# Results for films with (101) faces: work function and density of states near the Fermi level

Calculated values of work function and density of states near the Fermi level are given for 12 films with (101) faces. All calculations were carried out in VASP 6.6.1 at the r2SCAN level. Prior to these calculations, all structures were relaxed with PBEsol.

```json
[
  {"crystal": "YB2C2(101)", "crystal structure": "P4/mbm", "film": "8.8 Å", "work function (eV)": 3.425, "DOS within 0.2 eV of the Fermi level (states/eV per atom)": 0.187},
  {"crystal": "Zr2Fe(101)", "crystal structure": "I4/mcm", "film": "10.4 Å", "work function (eV)": 3.789, "DOS within 0.2 eV of the Fermi level (states/eV per atom)": 1.045},
  {"crystal": "Nb4CoSi(101)", "crystal structure": "P4/mcc", "film": "5.8 Å", "work function (eV)": 4.011, "DOS within 0.2 eV of the Fermi level (states/eV per atom)": 0.949},
  {"crystal": "BaMn2Sb2(101)", "crystal structure": "I4/mmm", "film": "4.2 Å", "work function (eV)": 4.072, "DOS within 0.2 eV of the Fermi level (states/eV per atom)": 0.439},
  {"crystal": "BaRu2As2(101)", "crystal structure": "I4/mmm", "film": "11.8 Å", "work function (eV)": 4.220, "DOS within 0.2 eV of the Fermi level (states/eV per atom)": 0.580},
  {"crystal": "VSb2(101)", "crystal structure": "I4/mcm", "film": "10.5 Å", "work function (eV)": 4.232, "DOS within 0.2 eV of the Fermi level (states/eV per atom)": 0.671},
  {"crystal": "Al3Cu2(101)", "crystal structure": "I4/mmm", "film": "8.2 Å", "work function (eV)": 4.399, "DOS within 0.2 eV of the Fermi level (states/eV per atom)": 0.341},
  {"crystal": "NbMnIr2(101)", "crystal structure": "–", "film": "9 Å, Mn at the surface", "work function (eV)": 4.472, "DOS within 0.2 eV of the Fermi level (states/eV per atom)": 0.781},
  {"crystal": "Ta2Nb3Rh5(101)", "crystal structure": "–", "film": "11 Å, Ta at the surface", "work function (eV)": 4.494, "DOS within 0.2 eV of the Fermi level (states/eV per atom)": 0.605},
  {"crystal": "LaRu2P2(101)", "crystal structure": "I4/mmm", "film": "7.5 Å", "work function (eV)": 4.686, "DOS within 0.2 eV of the Fermi level (states/eV per atom)": 0.724},
  {"crystal": "MnAl(101)", "crystal structure": "P4/mmm", "film": "6.4 Å", "work function (eV)": 4.739, "DOS within 0.2 eV of the Fermi level (states/eV per atom)": 0.573},
  {"crystal": "TaNbIr2(101)", "crystal structure": "–", "film": "9 Å, Ta at the surface", "work function (eV)": 4.761, "DOS within 0.2 eV of the Fermi level (states/eV per atom)": 0.806}
]
```

No clear relation between the density of states near the Fermi level and the work function is seen in this table. At the upper end of the range of work function lies TaNbIr2(101) with 4.761 eV. At the lower end lies YB2C2(101) with 3.425 eV.